Computed outward shift of the neighbours and maximum gap near the Fermi level for point defects in crystals that contain tungsten

Calculations with PBEsol in the unnamed code gave the outward shift of the neighbours and maximum gap near the Fermi level of 13 point defects in crystals that contain tungsten, which are listed in the table.

```
crystal   crystal structure                                            defect  mean outward shift of neighbours (Å)  max. gap near the Fermi level (eV)
WMoO6                P4/nmm        O vacancy (next to 1 Mo), cell of 31 atoms                                  0.60                               0.316
WO3                  P4/ncc         O vacancy (next to 1 W), cell of 31 atoms                                  0.53                               1.218
Na2WO4               spinel                Na-on-W antisite, cell of 56 atoms                                  0.37                               4.013
Na6WSnO8                 P2        Na vacancy (site 2 of 6), cell of 31 atoms                                  0.11                               2.873
K2WO4                  C2/m         K vacancy (site 2 of 2), cell of 27 atoms                                  0.10                               4.662
WMoS4                     –          S-on-W antisite, sheet, cell of 36 atoms                                  0.05                               0.639
WMo2S6                    –         Mo-on-W antisite, sheet, cell of 36 atoms                                  0.00                               1.754
W4S3O5                    –  O vacancy (site 4 of 4), sheet, cell of 35 atoms                                  0.00                               0.905
W4SeS7                    –  S vacancy (site 1 of 3), sheet, cell of 35 atoms                                 -0.03                               1.342
W2MoS6                    –  S vacancy (next to 3 W), sheet, cell of 26 atoms                                 -0.03                               1.307
WTe2                      –                W vacancy, sheet, cell of 35 atoms                                 -0.14                               0.413
GaCuW2O8                 P2         O vacancy (site 2 of 4), cell of 23 atoms                                 -0.14                               0.687
ZnWO4                  P2/c         O vacancy (3-fold site), cell of 23 atoms                                 -0.21                               1.442
```

No clear relation between the maximum gap near the Fermi level and the outward shift of the neighbours appeared in this table. Of all entries, the K vacancy in K2WO4 gave the largest maximum gap near the Fermi level (4.662 eV) and the O vacancy in WMoO6 the smallest (0.316 eV).